# On the net spin moments per atom of crystals of space group P-6m2

Using GPAW with PBE+D3(BJ), the net spin moments per atom were computed for 10 crystals of space group P-6m2. The table below summarises the results. The mean atomic mass given in the table was not a result of the calculations but followed from the chemical formula.

| crystal | mean atomic mass (u) | net moment per atom (μB) |
|---|---|---|
| TiReS4 | 60 | 0.099 |
| NbV3Se4S4 | 57 | 0.219 |
| ReW3S8 | 83 | 0.035 |
| TaReS4 | 83 | 0.045 |
| VBiS4 | 65 | 0.134 |
| ZrReTe2S2 | 99 | 0.051 |
| VMoS4 | 46 | 0.127 |
| VWMo2Se8 | 88 | 0.070 |
| TaReW2S8 | 83 | 0.049 |
| VInSe2S2 | 65 | 0.103 |

The table showed a tendency for the mean atomic mass to be lower in crystals where the net spin moment per atom was larger. One exception was ZrReTe2S2, whose net spin moment per atom of 0.051 μB was larger than the 0.035 μB of ReW3S8, while its mean atomic mass, 99 u, was higher than that of ReW3S8, 83 u. The tendency was likewise broken by VWMo2Se8 relative to TaReS4. With 0.070 μB, the net spin moment per atom of VWMo2Se8 was larger than the 0.045 μB of TaReS4, whereas the mean atomic mass of VWMo2Se8 was higher, at 88 u compared with 83 u.